**Calculated maximum atomic spin moment and gap between filled and empty levels of point defects in crystals that contain oxygen**

The maximum atomic spin moment and gap between filled and empty levels of 17 point defects in crystals that contain oxygen were obtained from mBJ calculations performed with VASP and are collected in the table. The geometries used were obtained from a preceding relaxation with PBE.

```
crystal    crystal structure                                                             defect  max. spin moment of an atom (μB)  gap between filled and empty levels (eV)
AlFe2BiO6                 R3                                         Pb-doped, cell of 40 atoms                             4.037                                     0.000
GeSn3O8                 Pmm2                         Sn vacancy (site 6 of 6), cell of 23 atoms                             0.790                                     1.655
KIO4                  I4_1/a                                  Cu interstitial, cell of 25 atoms                             0.739                                     1.955
In2Ge2O7                C2/m                                                            14.3% N                             0.615                                     3.398
LiGeBO4                  I-4                                Li-on-Ge antisite, cell of 35 atoms                             0.600                                     0.000
ScGaO3                   R3c                                                            16.7% N                             0.592                                     3.296
NaNO3                   R-3c                                         Hg-doped, cell of 40 atoms                             0.585                                     2.107
Al3InO6                   R3                                                            16.7% N                             0.585                                     3.052
LiAlO2              P4_12_12                                                            12.5% N                             0.561                                     4.308
YTaO4                   P2/c                                                            12.5% N                             0.538                                     2.299
NaScO2                  R-3m                                       Sc vacancy, cell of 27 atoms                             0.506                                     0.634
TaInO4                  Cmmm  Si-doped, +2% biaxial strain in the (100) plane, cell of 24 atoms                             0.424                                     1.012
AlGa2InO6                 R3                                         Pb-doped, cell of 40 atoms                             0.273                                     0.637
NaTeH6O6F                 R3                                   H interstitial, cell of 31 atoms                             0.218                                     1.581
SrSnO3      cubic perovskite                                         Bi-doped, cell of 40 atoms                             0.210                                     0.000
CsAlO2                 Fd-3m                                  Al interstitial, cell of 33 atoms                             0.115                                     2.014
LuScB2O6                 R-3                                         Ca-doped, cell of 40 atoms                             0.091                                     0.000
```

The extremes of the maximum atomic spin moment are given by Pb-doped AlFe2BiO6 with 4.037 μB at the upper end and by Ca-doped LuScB2O6 with 0.091 μB at the lower end. From the values obtained, no clear connection between the gap between filled and empty levels and the maximum atomic spin moment is found.